### Computed band gaps for crystals of space group P6_3mc

We calculated the band gaps of 9 crystals of space group P6_3mc with r2SCAN in GPAW 26.7.0, and the results are listed below. The structures used here come from an earlier relaxation with LDA. We did not calculate the mean atomic mass. It is simply worked out from the chemical formula.

```
crystal  band gap (eV)  mean atomic mass (u)
ZrTiC2            0.68                  40.8
HfTiC2            0.74                  62.6
NaMgP             1.44                  26.1
K5AuAsP           1.00                  62.3
TiNbC2            0.00                  41.2
TiSiC2            1.46                  25.0
TiGeC2            1.53                  36.1
HfC               0.00                  95.3
WC                0.00                  97.9
```

On the whole, crystals with a larger band gap have a lower mean atomic mass, though not every pair follows this. Not all crystals follow this pattern. The band gap is larger for HfTiC2 (0.74 eV) than for TiNbC2 (0.00 eV), whereas the mean atomic mass of HfTiC2 (62.6 u) is higher than that of TiNbC2 (41.2 u).